### A comparison of crystals of space group P6_3mc by entropy at 298 K and lattice parameter a

My calculations with PET-OMAD-S in UPET 0.3.1 gave the entropy at 298 K and lattice parameter a of the 9 crystals of space group P6_3mc shown in the table.

```json
[
  {"crystal": "KSnBi", "entropy at 298 K (J/(K·mol of atoms))": 51.0, "a (Å)": 4.51},
  {"crystal": "KSnSb", "entropy at 298 K (J/(K·mol of atoms))": 47.3, "a (Å)": 4.39},
  {"crystal": "KSnAs", "entropy at 298 K (J/(K·mol of atoms))": 43.2, "a (Å)": 4.13},
  {"crystal": "NaSnP", "entropy at 298 K (J/(K·mol of atoms))": 37.1, "a (Å)": 3.87},
  {"crystal": "CdS", "entropy at 298 K (J/(K·mol of atoms))": 36.6, "a (Å)": 4.12},
  {"crystal": "ZnS", "entropy at 298 K (J/(K·mol of atoms))": 29.4, "a (Å)": 3.79},
  {"crystal": "MgS", "entropy at 298 K (J/(K·mol of atoms))": 26.6, "a (Å)": 4.01},
  {"crystal": "NaSnN", "entropy at 298 K (J/(K·mol of atoms))": 26.4, "a (Å)": 3.32},
  {"crystal": "SiC", "entropy at 298 K (J/(K·mol of atoms))": 8.8, "a (Å)": 3.08}
]
```

When I compared the lattice parameter a with the entropy at 298 K, a larger lattice parameter a was most of the time linked to a higher entropy at 298 K. An example that breaks the pattern is CdS compared with NaSnP. Its lattice parameter a (4.12 Å) is larger than that of NaSnP (3.87 Å), and still its entropy at 298 K (36.6 J/(K·mol of atoms)) is lower than the 37.1 J/(K·mol of atoms) of NaSnP.